For 12 crystals that contain scandium, the mean nearest-neighbour distance, minimum optical phonon frequency, density and elastic constant C13 were calculated with PET-OMAD-S using UPET. The results are given below.

```
crystal              mean nearest-neighbour distance (Å)  min. optical phonon at Γ (cm⁻¹)  density (g/cm³)  C13 (GPa)
Mg4Sc (I4/m)                                      3.0992                              157            2.087         32
NaSc2HgTe4 (P4/mmm)                               2.9769                              -36            6.470         31
CaSc2Si2 (P4mm)                                   2.6740                               80            2.139         33
Sc2Se3 (R-3c)                                     2.6559                               74            4.606         51
Sc2Cd2P2C (P-6m2)                                 2.3843                               70            4.920         45
Y2ScGaN4 (R-3m)                                   2.2763                               75            5.913         95
Sc2AlIn2N5 (R3m)                                  2.2121                               92            6.210         89
Sc4GaN5 (R-3m)                                    2.2026                               98            4.922         86
ScAuO2 (R-3m)                                     2.0467                              104            8.401        115
ScAl2InN4 (P3m1)                                  1.9632                               45            4.445        111
ScAl2Ga3N6 (P3m1)                                 1.9346                               70            4.708        100
ScBO3 (R-3c)                                      1.5293                              186            3.466        110
```

The highest elastic constant C13 in the table belongs to ScAuO2, at 115 GPa. The lowest elastic constant C13 belongs to NaSc2HgTe4, at 31 GPa. Across the table, the mean nearest-neighbour distance generally falls as the elastic constant C13 rises. Y2ScGaN4 and Sc4GaN5 run against this tendency: Y2ScGaN4 has the higher elastic constant C13 (95 GPa against 86 GPa), yet its mean nearest-neighbour distance is larger (2.2763 Å against 2.2026 Å). The phonon frequencies are tabulated with imaginary values given as negative numbers. Any negative entry therefore marks the structure as not stable in this form.